# Calculated transverse speed of sound, Young's modulus, density and minimum optical phonon frequency of crystals of three elements

Below are the transverse speed of sound, Young's modulus, density and minimum optical phonon frequency of 10 crystals of three elements. All values come from GFN1-xTB calculations run in tblite.

| crystal | transverse speed of sound (km/s) | Young's modulus (GPa) | density (g/cm³) | min. optical phonon at Γ (cm⁻¹) |
|---|---|---|---|---|
| Si4SnC5 (R3m) | 5.42 | 303 | 4.15 | 88 |
| Si3PbC4 (Pmm2) | 4.47 | 280 | 5.66 | 126 |
| Al6P5N (C222) | 3.97 | 93 | 2.30 | 109 |
| Al5AsP4 (I-4) | 3.76 | 93 | 2.59 | 115 |
| Co3RhSi4 (R3) | 3.13 | 175 | 6.67 | 145 |
| Al8As5P3 (Amm2) | 3.11 | 83 | 3.30 | 56 |
| Al6As5P (Pm) | 2.84 | 77 | 3.64 | 45 |
| ScGa3O6 (R3) | 2.77 | 119 | 5.77 | 111 |
| Ga2AsP (R3m) | 2.76 | 86 | 4.40 | 59 |
| In5AsP4 (Cm) | 2.20 | 62 | 4.78 | 37 |

- The Young's modulus is highest for Si4SnC5 (303 GPa) and lowest for In5AsP4 (62 GPa).
- Crystals with a higher Young's modulus tend to have a higher minimum optical phonon frequency as well, though not in every case.
- For Si4SnC5 against Al5AsP4 it works the other way: the higher Young's modulus belongs to Si4SnC5 (303 GPa against 93 GPa), but the minimum optical phonon frequency of Si4SnC5 is lower (88 cm⁻¹ against 115 cm⁻¹).
- The 3 crystals that contain silicon have a mean Young's modulus of 253 GPa, compared with 88 GPa for the others.